## Calculated bulk modulus, density and volume per atom of crystals of space group I4/mmm that contain platinum

We look at 7 crystals of space group I4/mmm that contain platinum. The table gives their bulk modulus, density and volume per atom. The values were calculated in the unnamed code with PBE. The mean atomic mass was worked out from the formula. It is not a result of the calculations.

\begin{tabular}{lrrrr}
\hline
crystal & bulk modulus (GPa) & mean atomic mass (u) & density (g/cm³) & volume per atom (Å³) \\
\hline
Al2Pt & 145 & 83.0 & 9.0 & 15.35 \\
Be12Pt & 134 & 23.3 & 4.6 & 8.44 \\
Pt5Rh3 & 252 & 160.5 & 17.7 & 15.04 \\
Au3Pt5 & 205 & 195.8 & 19.8 & 16.42 \\
Pt2Ge & 177 & 154.3 & 15.0 & 17.08 \\
Pt2Si & 205 & 139.4 & 14.6 & 15.80 \\
Al6CuPt2 & 116 & 68.4 & 6.6 & 17.08 \\
\hline
\end{tabular}

Of all the crystals, Pt5Rh3 has the highest bulk modulus. It is 252 GPa. At the other end stands Al6CuPt2, with 116 GPa. Sort the crystals by bulk modulus. The mean atomic mass then mostly grows as well. So a higher bulk modulus tends to mean a higher mean atomic mass. The trend fails for Be12Pt and Al6CuPt2. Their bulk modulus values are 134 GPa and 116 GPa. Their mean atomic mass values are 23.3 u and 68.4 u. The mean atomic mass of Be12Pt is lower, although its bulk modulus is higher.